Calculated values: transverse speed of sound and Young's modulus of crystals of space group R3m that contain phosphorus

This table gives calculated transverse speed of sound and Young's modulus for 8 crystals of space group R3m that contain phosphorus. The calculations used PET-OMat-S and were run in UPET.

```json
[
  {"crystal": "In7As5P2", "transverse speed of sound (km/s)": 2.3, "Young's modulus (GPa)": 69},
  {"crystal": "SrPH", "transverse speed of sound (km/s)": 2.6, "Young's modulus (GPa)": 52},
  {"crystal": "AlInSbP", "transverse speed of sound (km/s)": 2.6, "Young's modulus (GPa)": 74},
  {"crystal": "InBP2", "transverse speed of sound (km/s)": 3.2, "Young's modulus (GPa)": 112},
  {"crystal": "Al5As4P", "transverse speed of sound (km/s)": 3.5, "Young's modulus (GPa)": 103},
  {"crystal": "AlGa4P3N2", "transverse speed of sound (km/s)": 3.6, "Young's modulus (GPa)": 137},
  {"crystal": "ZnAlPS", "transverse speed of sound (km/s)": 3.6, "Young's modulus (GPa)": 104},
  {"crystal": "GaBP2", "transverse speed of sound (km/s)": 4.4, "Young's modulus (GPa)": 177}
]
```

Of the crystals listed, GaBP2 has the highest Young's modulus, at 177 GPa, and SrPH has the lowest, at 52 GPa. Across the table, the transverse speed of sound is usually higher where the Young's modulus is higher. Against this tendency, the transverse speed of sound of In7As5P2 is lower than that of SrPH, 2.3 km/s as opposed to 2.6 km/s, even though In7As5P2 has the higher Young's modulus of the two (69 GPa as opposed to 52 GPa).